The numbers below are calculated, not measured. They give band gaps for 9 crystals of four elements, from WC runs in ABINIT. I didn't relax the structures with the method used here. They had been relaxed with PBE beforehand. The mean atomic mass isn't a calculated result. It follows from the formula.

| crystal | structure | mean atomic mass (u) | band gap (eV) |
|---|---|---|---|
| NaAgN2O4 | Cm | 27.86 | 1.85 |
| Ga3InB4O12 | R32 | 27.96 | 2.26 |
| LuSc2AlO6 | R3 | 38.79 | 4.33 |
| Sr2HfTiO6 | P4mm | 49.76 | 1.82 |
| Ba2TiRuO6 | Amm2 | 51.96 | 0.00 |
| NaSr3BiO6 | R-3c | 53.71 | 1.67 |
| ZnCdSeS | Pmm2 | 72.21 | 0.72 |
| Ga3InSb2As2 | Amm2 | 89.67 | 0.00 |
| ZnPbSeS | Pmm2 | 95.90 | 0.48 |

I split the table. The 6 crystals that contain oxygen average 1.99 eV in band gap. The remaining ones average 0.40 eV. Crystals with a higher mean atomic mass mostly have a smaller band gap. It's a tendency, not a rule. The trend breaks for LuSc2AlO6 and NaAgN2O4. Their mean atomic masses are 38.79 u and 27.86 u, their band gaps 4.33 eV and 1.85 eV. So LuSc2AlO6 has the higher mean atomic mass but a larger band gap. ZnCdSeS does not follow the tendency either, compared with Ba2TiRuO6. Its mean atomic mass is higher, at 72.21 u against 51.96 u. Its band gap is larger, though, at 0.72 eV against 0.00 eV.

Keep in mind that some of these crystals exist only on paper. The calculations do not tell us whether all of them can be made.